# Table of mean nearest-neighbour distance, density and formation energy for crystals that contain tantalum

Calculated values of the mean nearest-neighbour distance, density and formation energy for 14 crystals that contain tantalum are collected in the table. The calculations used PET-MAD-S 1.6 in UPET. The mean atomic mass is not a result of the calculations. It follows directly from the formula.

| crystal | structure | mean nearest-neighbour distance (Å) | density (g/cm³) | mean atomic mass (u) | formation energy (eV/atom) |
|---|---|---|---|---|---|
| Ti2Ta2Si3Ge | Pmmm | 2.5788 | 8.295 | 77 | −0.350 |
| Ta3Nb3AsP5 | Cm | 2.5346 | 9.032 | 88 | −1.002 |
| TaMo3C4 | Pm-3m | 2.1954 | 10.138 | 65 | −0.098 |
| TaNb2N3 | I4/mmm | 2.1545 | 10.413 | 68 | −1.135 |
| HfTa2Nb3C6 | Cm | 2.2338 | 10.839 | 74 | −0.795 |
| TaAl2Pt | Pmc2_1 | 2.7323 | 11.323 | 107 | −0.483 |
| TaGe2 | Fddd | 2.6315 | 11.324 | 109 | −0.193 |
| TiTa3C4 | Pm-3m | 2.2160 | 12.183 | 80 | −0.849 |
| ZrTa3C4 | R-3m | 2.2510 | 12.243 | 85 | −0.830 |
| ZrTa3C4 | Pmmm | 2.2413 | 12.254 | 85 | −0.814 |
| HfTaSi | Amm2 | 2.7481 | 12.373 | 129 | −0.308 |
| HfTaC2 | P4/mmm | 2.2677 | 13.609 | 96 | −0.933 |
| HfTa2C3 | P-3m1 | 2.2469 | 13.863 | 96 | −0.885 |
| TaPd | P4/nmm | 2.6993 | 14.575 | 144 | −0.371 |

The mean nearest-neighbour distance ranges from 2.1545 Å for TaNb2N3 to 2.7481 Å for HfTaSi. On the whole, the mean atomic mass is higher where the mean nearest-neighbour distance is larger. The tendency does not hold for Ti2Ta2Si3Ge and HfTa2C3: Ti2Ta2Si3Ge has the larger mean nearest-neighbour distance, 2.5788 Å against 2.2469 Å, but a lower mean atomic mass, 77 u against 96 u.